### Overview of maximum atomic spin moment, degree of spin polarisation near the Fermi level and density of states near the Fermi level for crystals that contain gallium

You'll find 8 crystals that contain gallium listed below together with their maximum atomic spin moment, degree of spin polarisation near the Fermi level and density of states near the Fermi level, each calculated with WC using SIESTA. The crystal structures themselves come from an earlier relaxation with PBE.

| crystal | structure | max. spin moment of an atom (μB) | degree of spin polarisation (%) | DOS within 0.2 eV of the Fermi level (states/eV per atom) |
|---|---|---|---|---|
| CrGa4 | Immm | 3.53 | 3.0 | 0.477 |
| Mn6GaCdC2 | P4/mmm | 2.94 | 11.8 | 0.876 |
| Mn2GaAg4Si | R-3m | 3.98 | 15.2 | 0.321 |
| Mn2GaAg4Sn | R-3m | 4.05 | 20.0 | 0.327 |
| Mn2GaAg4Pb | R-3m | 4.12 | 23.5 | 0.349 |
| Mn6GaPbC2 | P4/mmm | 2.56 | 25.8 | 0.861 |
| Mn6GaInC2 | P4/mmm | 2.68 | 31.4 | 0.835 |
| Mn6AlGaC2 | P4/mmm | 1.87 | 39.1 | 0.802 |

Mn6GaCdC2 has the highest density of states near the Fermi level in the table, at 0.876 states/eV per atom, and Mn2GaAg4Si the lowest, at 0.321 states/eV per atom. Broadly, the larger the maximum atomic spin moment, the lower the density of states near the Fermi level, though the rule is not strict.

The trend breaks down for Mn6GaCdC2 and Mn6AlGaC2. Although Mn6GaCdC2 has the larger maximum atomic spin moment of the two (2.94 μB and 1.87 μB), its density of states near the Fermi level is higher than that of Mn6AlGaC2 (0.876 states/eV per atom and 0.802 states/eV per atom). Mn2GaAg4Pb is another exception: its maximum atomic spin moment is larger than that of Mn2GaAg4Si (4.12 μB against 3.98 μB), yet its density of states near the Fermi level is higher (0.349 states/eV per atom against 0.321 states/eV per atom). The mean density of states near the Fermi level is 0.844 states/eV per atom for the 4 crystals that contain carbon and 0.368 states/eV per atom for all the others.